Ionisation energy and minimum direct gap of films with (11-20) faces

Each row of the table is one of 13 films with (11-20) faces. The columns give the ionisation energy and minimum direct gap from PBE calculations. Quantum ESPRESSO was used for all of them. The crystal structures were relaxed beforehand with PBEsol.

```
crystal              crystal structure                    film  ionisation energy (eV)  minimum direct gap (eV)
CaMg2Bi2(11-20)                  P-3m1                   9.5 Å                     4.1                     0.64
Y2SeC(11-20)                      R-3m                   7.4 Å                     3.3                     0.92
GaInAs2(11-20)                     R3m                   8.3 Å                     4.9                     1.03
SnPbSeS(11-20)                     R3m                   8.4 Å                     4.4                     1.06
AlGaInSb3(11-20)                  P3m1                   8.9 Å                     4.6                     1.09
AlGaAsP(11-20)                       –  8 Å, As at the surface                     5.2                     1.56
Al4InP5(11-20)                     R3m                   7.8 Å                     5.7                     1.58
GaAlP2(11-20)                        –   8 Å, P at the surface                     5.6                     1.70
Mg5Zn3Hg2O10(11-20)                  –  8 Å, Hg at the surface                     4.9                     1.89
MgZnO2(11-20)                        –  8 Å, Zn at the surface                     5.5                     2.09
MgZnCd2S4(11-20)                  P3m1                  10.0 Å                     6.0                     2.15
MgTe(11-20)                          –  9 Å, Te at the surface                     5.9                     2.75
YAlO3(11-20)                         –   8 Å, O at the surface                     6.4                     4.03
```

A higher ionisation energy usually means a larger minimum direct gap in this table. The link is a tendency, not an exact one. Al4InP5(11-20) and Mg5Zn3Hg2O10(11-20) do not fit the tendency. Al4InP5(11-20) has a higher ionisation energy (5.7 eV, against 4.9 eV for Mg5Zn3Hg2O10(11-20)). Its minimum direct gap is smaller all the same (1.58 eV, against 1.89 eV). The highest ionisation energy in the table is that of YAlO3(11-20). The lowest is that of Y2SeC(11-20).